The table lists the calculated maximum gap near the Fermi level and substitution energy of 12 selenium-doped crystals, obtained with PBEsol in the unnamed plane-wave code.

| crystal | crystal structure | defect | max. gap near the Fermi level (eV) | substitution energy (eV) |
|---|---|---|---|---|
| MgWO4 | P2/c | Se-doped, cell of 24 atoms | 1.89 | 5.22 |
| LiCl | Immm | Se-doped, +1.5% biaxial strain in the (110) plane, cell of 54 atoms | 4.52 | 3.50 |
| TiAl2O5 | Cmcm | Se-doped, cell of 48 atoms | 1.94 | 5.83 |
| Sr3Ti2O7 | I4/mmm | Se-doped, cell of 48 atoms | 1.31 | 5.29 |
| MgTi2O5 | Cmcm | Se-doped, cell of 48 atoms | 1.74 | 5.86 |
| Ge | P4_32_12 | Se-doped, cell of 48 atoms | 0.25 | 0.61 |
| MgSiO3 | Pnma | Se-doped, cell of 40 atoms | 3.70 | 8.18 |
| MgV2O6 | C2/m | Se-doped, cell of 54 atoms | 1.54 | 3.96 |
| SiO2 | P1 | Se-doped, cell of 60 atoms | 4.34 | 4.29 |
| ScVO4 | I4_1/amd | Se-doped, cell of 36 atoms | 1.70 | 4.74 |
| Ac2BrClO2 | P4mm | Se-doped, cell of 24 atoms | 3.20 | 3.08 |
| MgAl2O4 | Cmcm | Se-doped, cell of 70 atoms | 3.24 | 7.74 |

The maximum gap near the Fermi level ranges from 0.25 eV for Se-doped Ge to 4.52 eV for Se-doped LiCl. Across the table, substitution energy does not follow maximum gap near the Fermi level in any evident way.

All defects are neutral. Their energies are given for atoms exchanged with the pure elements.